Below you will find 11 point defects in crystals that contain tin, each with its distance to the site's neighbours and density of states near the Fermi level. These numbers were calculated, not measured: the method is PBEsol, and the program is GPAW.

| crystal | crystal structure | defect | mean distance to neighbours (Å) | DOS within 0.4 eV of the Fermi level (states/eV per atom) |
|---|---|---|---|---|
| Ge4Sn | R3m | As-doped, cell of 30 atoms | 2.503 | 0.136 |
| GeSn2C | R3m | Nb-doped, cell of 28 atoms | 2.150 | 0.337 |
| GeSn | Pmma | 25% In | 2.718 | 0.174 |
| SnTeSe | – | 8.33% I, sheet | 3.154 | 0.338 |
| SiGe2Sn | P3m1 | 25% Bi | 2.780 | 0.228 |
| Ga5GeSn2 | P3m1 | 20% As | 2.828 | 0.364 |
| Si7Ge4SnC4 | P3m1 | 14.3% Ga | 2.095 | 0.143 |
| Si3Ge4Sn | P3m1 | P-doped, cell of 32 atoms | 2.416 | 0.135 |
| Nb3Sn | Pm-3n | 25% Zn | 2.841 | 1.221 |
| Si3Ge2SnC2 | Pmm2 | 12.5% Bi, +3% biaxial strain in the (001) plane | 2.688 | 0.223 |
| SiSnC2 | R3m | Al-doped, cell of 28 atoms | 1.973 | 0.125 |

- There is a tendency here: a larger distance to the site's neighbours usually goes along with a higher density of states near the Fermi level.
- The trend is not followed by GeSn with 25% In and Nb-doped GeSn2C. The distance to the site's neighbours of GeSn with 25% In is larger (2.718 Å, against 2.150 Å for Nb-doped GeSn2C), while the density of states near the Fermi level of GeSn with 25% In, at 0.174 states/eV per atom, is lower than the 0.337 states/eV per atom of Nb-doped GeSn2C.
- A further exception shows up when we compare P-doped Si3Ge4Sn with Si7Ge4SnC4 with 14.3% Ga. Even though P-doped Si3Ge4Sn has the larger distance to the site's neighbours of the two (2.416 Å versus 2.095 Å), the density of states near the Fermi level of P-doped Si3Ge4Sn is lower, with 0.135 states/eV per atom while Si7Ge4SnC4 with 14.3% Ga reaches 0.143 states/eV per atom.
- Ga5GeSn2 with 20% As and Nb3Sn with 25% Zn have nearly the same distance to the site's neighbours (2.828 Å and 2.841 Å), but clearly different values of the density of states near the Fermi level: 0.364 states/eV per atom and 1.221 states/eV per atom.